# Densities of states near the Fermi level of crystals of space group R3m, calculated

Calculated values of densities of states near the Fermi level follow for 8 crystals of space group R3m. Method: r2SCAN+rVV10. Program: VASP. Before these calculations, the structures were relaxed with PBE+D3(BJ). The mean atomic mass is not a calculated result. It follows from the formula.

\begin{tabular}{lrr}
\hline
crystal & mean atomic mass (u) & DOS within 0.2 eV of the Fermi level (states/eV per atom) \\
\hline
NiPtSe2 & 102.9 & 0.543 \\
NiPtS2 & 79.5 & 0.543 \\
NiPtTe2 & 127.2 & 0.488 \\
SnSeS & 76.6 & 0.280 \\
AlGaTeSe2 & 76.4 & 0.226 \\
Al4SnC2 & 35.8 & 0.207 \\
Al2TeSe2 & 67.9 & 0.190 \\
Ga2B3AsN4 & 30.3 & 0.127 \\
\hline
\end{tabular}

Mean density of states near the Fermi level: 0.525 states/eV per atom for the 3 crystals that contain nickel, 0.206 states/eV per atom for the rest. Crystals with a higher density of states near the Fermi level mostly have a higher mean atomic mass as well. NiPtS2 and NiPtTe2 do not fit. With 0.543 states/eV per atom against 0.488 states/eV per atom, NiPtS2 has the higher density of states near the Fermi level. Its mean atomic mass, 79.5 u, is nonetheless lower than that of NiPtTe2, 127.2 u.